A table of sheets that contain indium with their band gap and mean nearest-neighbour distance

The following table holds 11 sheets that contain indium. For each of them the band gap and mean nearest-neighbour distance were calculated with PBE, and the program used was GPAW 26.7.0.

```
crystal          band gap (eV)  mean nearest-neighbour distance (Å)
In4ICl3                    2.0                                2.920
InSb3Te4Se2                0.5                                2.910
InCuTe2                    0.7                                2.811
ScInTeSe2                  0.3                                2.773
In2TeSeS                   0.0                                2.735
InAuSe2                    0.0                                2.602
In6TeS5                    1.6                                2.577
AlGa10InTe10Se2            1.3                                2.577
NbInP2Br2                  0.5                                2.544
AlGa4InSe6                 1.8                                2.492
GaInS3                     0.9                                2.389
```

For these crystals, the mean nearest-neighbour distance does not rise or fall in any regular way with the band gap. Of the crystals in the table, 3 contain gallium. Their mean band gap is 1.3 eV, while that of the others is 0.7 eV.